Crystals of three elements, band gaps

Calculated band gaps for 9 crystals of three elements (LDA, CP2K). Geometries: taken from a prior relaxation with r2SCAN. The column of mean atomic mass was worked out from the formulae, not calculated.

| crystal | band gap (eV) | mean atomic mass (u) |
|---|---|---|
| MgB2H8 (P4_2nm) | 5.260 | 4.9 |
| Mg2P2O7 (C2/m) | 5.375 | 20.2 |
| Na3V6N11 (P4bm) | 0.770 | 26.4 |
| Si3Ge3N8 (Pm) | 3.560 | 29.6 |
| Si5Sn2C5 (Cm) | 0.000 | 36.5 |
| Ga5InP6 (P3m1) | 0.743 | 54.1 |
| VNi4Mo (Pmmn) | 0.000 | 63.6 |
| SiGe7Sn2 (Cm) | 0.000 | 77.4 |
| Y2CdSe4 (spinel) | 0.394 | 86.6 |

The mean atomic mass broadly runs against the band gap: a larger band gap usually comes with a lower mean atomic mass. Against the trend, Y2CdSe4 has a mean atomic mass of 86.6 u, higher than the 36.5 u of Si5Sn2C5, even though its band gap of 0.394 eV is larger than the 0.000 eV of Si5Sn2C5.